## Calculated density and minimum optical phonon frequency for crystals of space group R3m that contain antimony

For 10 crystals of space group R3m that contain antimony, the table gives the density and minimum optical phonon frequency as calculated with LDA in CP2K. The mean atomic mass column is derived from the formula, not computed.

| crystal | density (g/cm³) | min. optical phonon at Γ (cm⁻¹) | mean atomic mass (u) |
|---|---|---|---|
| BiSb3Se6 | 6.7 | 24 | 105 |
| SiPbSb2 | 6.0 | 30 | 120 |
| AlGa2InSb4 | 5.4 | 32 | 96 |
| InAlSb2 | 5.2 | 40 | 96 |
| InBSb2 | 6.1 | 41 | 92 |
| Al3GaSbAs3 | 4.3 | 45 | 62 |
| Al4SbAs3 | 4.0 | 49 | 57 |
| Ga2SbAs | 5.6 | 51 | 84 |
| BiSbSe3 | 7.1 | 52 | 114 |
| AlInSbP | 4.6 | 52 | 74 |

At 7.1 g/cm³, the density of BiSbSe3 is the highest in the table. At 4.0 g/cm³, that of Al4SbAs3 is the lowest. A higher mean atomic mass tends to go with a higher density. SiPbSb2 and BiSb3Se6 are an exception. With 120 u against 105 u, SiPbSb2 has the higher mean atomic mass, yet its density of 6.0 g/cm³ is lower than the 6.7 g/cm³ of BiSb3Se6. SiPbSb2 is less dense than BiSb3Se6 despite its heavier atoms, because they take up more room (33.389 Å³ per atom against 25.990 Å³). InAlSb2 also deviates. Its mean atomic mass of 96 u is higher than the 84 u of Ga2SbAs, but its density of 5.2 g/cm³ is lower than the 5.6 g/cm³ of Ga2SbAs. Although the atoms of InAlSb2 are heavier, its volume per atom of 30.960 Å³ against 25.019 Å³ for Ga2SbAs more than makes up for it, so InAlSb2 is the less dense of the two. Averaged over the 5 crystals that contain aluminium, the density is 4.7 g/cm³. For the others it is 6.3 g/cm³. The LDA densities are likely slightly too high, because LDA usually underestimates volumes a little. These calculations say nothing about whether each crystal can be made, and some of them have only been proposed on paper.